### Calculated Young's modulus and bulk modulus for crystals of two elements

We calculated the Young's modulus and bulk modulus for 16 crystals of two elements, using r2SCAN in the unnamed plane-wave code, and collected the results in the table that follows. Keep in mind that the mean atomic mass is fixed by the formula and isn't calculated.

| crystal | structure | Young's modulus (GPa) | bulk modulus (GPa) | mean atomic mass (u) |
|---|---|---|---|---|
| LuB2 | P6/mmm | 411.65 | 182.5 | 65.53 |
| RuGe | CsCl type | 205.39 | 233.1 | 86.85 |
| AgMo3 | P4/mmm | 182.12 | 183.6 | 98.93 |
| YAl3 | Cu3Au type | 160.92 | 81.4 | 42.46 |
| SiGe7 | P-43m | 136.89 | 74.5 | 67.06 |
| Cu3Ag | Cu3Au type | 131.42 | 142.8 | 74.63 |
| ScN | zinc blende | 130.33 | 149.7 | 29.48 |
| Cu5Ag3 | I4/mmm | 119.74 | 134.1 | 80.17 |
| SiGe | NiAs type | 87.13 | 80.3 | 50.36 |
| La2Sb | I4/mmm | 80.75 | 54.3 | 133.19 |
| SiSn | rock salt | 74.60 | 74.2 | 73.40 |
| Mg3As2 | P-3m1 | 68.74 | 58.6 | 44.55 |
| YMg | CsCl type | 67.53 | 43.8 | 56.61 |
| YCd3 | Fm-3m | 67.13 | 65.1 | 106.53 |
| K2O | antifluorite | 38.57 | 32.5 | 31.40 |
| InSe | rock salt | 34.54 | 57.8 | 96.90 |

Looking across the table, a higher bulk modulus tends to come with a higher Young's modulus. An exception is ScN: its bulk modulus is higher than that of YAl3 (149.7 GPa against 81.4 GPa), yet its Young's modulus is lower (130.33 GPa against 160.92 GPa). Comparing Cu5Ag3 with SiGe7 gives another case that breaks the pattern, since Cu5Ag3 has the higher bulk modulus, 134.1 GPa compared with 74.5 GPa, and yet its Young's modulus of 119.74 GPa is lower than the 136.89 GPa of SiGe7.